## Calculated density and volume per atom of crystals of space group P-4m2

In this example, 9 crystals of space group P-4m2 are compared. Their density and volume per atom were calculated with vdW-DF3-opt2, using Quantum ESPRESSO. No calculation is needed for the mean atomic mass, since it follows from the formula of each crystal.

```
crystal     density (g/cm³)  mean atomic mass (u)  volume per atom (Å³)
MgZnS2                3.026                  38.5                21.097
GaAgSe2               5.572                  83.9                24.999
GaAgTe2               5.809                 108.2                30.929
HgCdSe2               6.634                 117.7                29.469
AlCo2SiGe2            6.237                  53.0                14.118
ZrHfO4                8.261                  55.6                11.180
Zn2SeS                4.750                  60.4                21.134
Ti2NiPtGe2            8.472                  82.5                16.163
B2AsN                 4.768                  27.6                 9.626
```

The largest volume per atom in the table is found for GaAgTe2 (30.929 Å³), and the smallest volume per atom for B2AsN (9.626 Å³). When the crystals are compared in pairs, the one with the larger volume per atom usually also has the higher mean atomic mass. The trend does not hold everywhere. Compared with ZrHfO4, MgZnS2 has a larger volume per atom (21.097 Å³ against 11.180 Å³), but its mean atomic mass is lower (38.5 u against 55.6 u).